For 10 films with (010) faces that contain germanium, the density of states near the Fermi level and mean nearest-neighbour distance were calculated with PBE in GPAW 26.7.0 and collected in the table below.

| crystal | crystal structure | film | DOS within 0.2 eV of the Fermi level (states/eV per atom) | mean nearest-neighbour distance (Å) |
|---|---|---|---|---|
| WSiGe(010) | Cmmm | 8.1 Å | 0.5 | 2.5689 |
| TiTaGe2(010) | Amm2 | 9.1 Å | 0.8 | 2.6629 |
| Pd2SiGe(010) | Pmc2_1 | 18.8 Å | 0.4 | 2.4721 |
| PtIrSiGe(010) | P2_1/m | 3.7 Å | 0.5 | 2.3782 |
| MoSiGe(010) | P2_1/m | 5.1 Å | 0.6 | 2.5171 |
| NiGe(010) | Pmmn | 6.7 Å | 0.4 | 2.3810 |
| ZrTiGe2(010) | Amm2 | 3.9 Å | 1.3 | 2.6877 |
| PtGe2(010) | Pnnm | 15.7 Å | 0.5 | 2.5126 |
| CoNiSiGe(010) | Pmc2_1 | 11.8 Å | 0.4 | 2.2896 |
| Si3Ge5C2(010) | Cm | 5.5 Å | 0.3 | 2.0896 |

A larger mean nearest-neighbour distance mostly went together with a higher density of states near the Fermi level. An exception was Pd2SiGe(010): its mean nearest-neighbour distance of 2.4721 Å was larger than the 2.3782 Å of PtIrSiGe(010), yet its density of states near the Fermi level, 0.4 states/eV per atom, was lower than that of PtIrSiGe(010), 0.5 states/eV per atom. No crystal in the table exceeded ZrTiGe2(010) in density of states near the Fermi level, which came to 1.3 states/eV per atom, and none fell below Si3Ge5C2(010), at 0.3 states/eV per atom.